For 13 crystals that contain aluminium I computed the Poisson's ratio and Young's modulus with PET-OMAD-S+D3(BJ) in UPET 0.3.1, and the results are collected in the table below.

| crystal | structure | Poisson's ratio | Young's modulus (GPa) |
|---|---|---|---|
| Sc4AlInN6 | C2/m | 0.2221 | 349.1 |
| AlGaIn2As2P2 | Fmm2 | 0.3054 | 82.3 |
| GaAlN2 | R-3m | 0.2398 | 421.3 |
| Al2In2SbAs2P | P1 | 0.3029 | 73.7 |
| AlBAsN | R3m | 0.2571 | 225.8 |
| YAl4N5 | I4/m | 0.2247 | 379.3 |
| GaAlSb2 | I-42d | 0.2805 | 72.2 |
| AlGa3SbAs3 | Amm2 | 0.2717 | 88.4 |
| YSc2AlN4 | Cm | 0.2176 | 327.2 |
| Y2Al2In3N7 | R3m | 0.2762 | 258.3 |
| Sc2Al3InN6 | Amm2 | 0.2308 | 382.5 |
| Al3GaSb2As2 | Pm | 0.2817 | 81.2 |
| AlIO | Pmmn | 0.2569 | 77.4 |

Crystals with a higher Poisson's ratio tend to have a lower Young's modulus, though the trend is not strict. This does not hold for GaAlN2 and YSc2AlN4: the Poisson's ratio of GaAlN2 is higher (0.2398 compared with 0.2176), but its Young's modulus is higher, 421.3 GPa against 327.2 GPa. AlBAsN and AlIO are close in Poisson's ratio (0.2571 compared with 0.2569) while their Young's modulus values, 225.8 GPa and 77.4 GPa, are well apart.